Calculated maximum gap near the Fermi level and distance to the site's neighbours for point defects in crystals that contain selenium

Here we look at 13 point defects in crystals that contain selenium. For each one the table gives maximum gap near the Fermi level and distance to the site's neighbours, calculated with PBE+D3(BJ) using VASP.

| crystal | crystal structure | defect | max. gap near the Fermi level (eV) | mean distance to neighbours (Å) |
|---|---|---|---|---|
| HfSeS | P2_1/m | Cl-doped, cell of 24 atoms | 0.64 | 2.673 |
| SnSeS | P2_1/m | 12.5% Al | 0.59 | 2.525 |
| Sb2Se3 | Pnma | 6.25% Ti | 0.58 | 2.684 |
| ZnSnSe2 | R3m | 14.3% Al | 0.52 | 2.371 |
| GaSe | P-6m2 | Si-doped, cell of 32 atoms | 0.52 | 2.386 |
| W3MoSe4S4 | Cm | 12.5% Cl | 0.44 | 2.514 |
| Mo2TeSe3 | P3m1 | 12.5% Ta | 0.41 | 2.569 |
| W2TeSe3 | P3m1 | 8.33% As | 0.39 | 2.542 |
| Sn3Se4S2 | P3m1 | Cl-doped, cell of 36 atoms | 0.34 | 2.782 |
| W3MoSe3S5 | Cm | 20% P | 0.28 | 2.428 |
| WMoSe4 | P-6m2 | 25% Cl | 0.26 | 2.576 |
| BiSb3Te2Se4 | Pm | Si-doped, cell of 30 atoms | 0.24 | 2.441 |
| GaInSe2 | R3m | Si-doped, cell of 28 atoms | 0.22 | 2.436 |

Knowing the distance to the site's neighbours of a crystal here tells us little about its maximum gap near the Fermi level. The two are not clearly related. The largest maximum gap near the Fermi level in this set belongs to Cl-doped HfSeS, and the smallest maximum gap near the Fermi level belongs to Si-doped GaInSe2. Their values are 0.64 eV and 0.22 eV.